# Calculated maximum atomic spin moment and substitution energy of silicon-doped crystals

Data: maximum atomic spin moment and substitution energy of 7 silicon-doped crystals, each value calculated in Quantum ESPRESSO 7.5 with PBEsol.

| crystal | crystal structure | defect | max. spin moment of an atom (μB) | substitution energy (eV) |
|---|---|---|---|---|
| SrTiO3 | I4/mcm | Si-doped, cell of 40 atoms | 0.45 | 10.4 |
| Y2O3 | C2/m | Si-doped, cell of 45 atoms | 0.59 | 10.2 |
| BN | – | Si-doped, sheet, cell of 32 atoms | 0.15 | 7.9 |
| GaAl3N4 | P-43m | Si-doped, cell of 32 atoms | 0.17 | 2.0 |
| BaZrP2O8 | P-3m1 | Si-doped, cell of 36 atoms | 0.32 | 1.5 |
| NaPN2 | I-42d | Si-doped, cell of 32 atoms | 0.08 | 0.8 |
| MgSnP2S6 | – | Si-doped, sheet, cell of 30 atoms | 0.05 | -0.7 |

A higher substitution energy generally goes with a larger maximum atomic spin moment. Si-doped BN and Si-doped BaZrP2O8 run against this tendency. Si-doped BN has the higher substitution energy, 7.9 eV against 1.5 eV, but its maximum atomic spin moment, 0.15 μB, is smaller than the 0.32 μB of Si-doped BaZrP2O8. Mean maximum atomic spin moment: 0.45 μB for the 3 crystals that contain oxygen, 0.11 μB for the rest. The largest maximum atomic spin moment belongs to Si-doped Y2O3 (0.59 μB), the smallest maximum atomic spin moment to Si-doped MgSnP2S6 (0.05 μB). All defects are taken as neutral. Their energies are given for exchange of atoms with the pure elements.